Below you will find 9 crystals of space group Cmmm that contain carbon. Their maximum zone-centre phonon frequency without LO shift and lattice parameter a were calculated with PET-OMat-S, and UPET 0.3.1 was the program used.

```
crystal	max. phonon at Γ, no LO shift (cm⁻¹)	a (Å)
NbSi3C4	778.75	5.99
NbV3C4	741.83	6.02
Ti8CN7	639.52	6.03
NbAl3C4	746.79	6.13
Ta3NbC4	656.93	6.35
TaNb3C4	642.16	6.37
Ti8CN3	665.39	7.03
HfTiC	629.59	7.13
Hf4CN	577.06	7.58
```

- A quick scan shows that the maximum zone-centre phonon frequency without LO shift ranges from 577.06 cm⁻¹ for Hf4CN up to 778.75 cm⁻¹ for NbSi3C4.
- Next, compare lattice parameter a and maximum zone-centre phonon frequency without LO shift. In this table, a larger lattice parameter a usually goes along with a lower maximum zone-centre phonon frequency without LO shift.
- Not every pair follows it. Compare Ti8CN3 and Ti8CN7: the lattice parameter a of Ti8CN3 is 7.03 Å, that of Ti8CN7 is 6.03 Å, but for the maximum zone-centre phonon frequency without LO shift we find 665.39 cm⁻¹ for Ti8CN3 and 639.52 cm⁻¹ for Ti8CN7, so the maximum zone-centre phonon frequency without LO shift of Ti8CN3 is higher.
- Of the crystals listed, 5 contain niobium. Their mean maximum zone-centre phonon frequency without LO shift is 713.29 cm⁻¹, while the others have a mean of 627.89 cm⁻¹.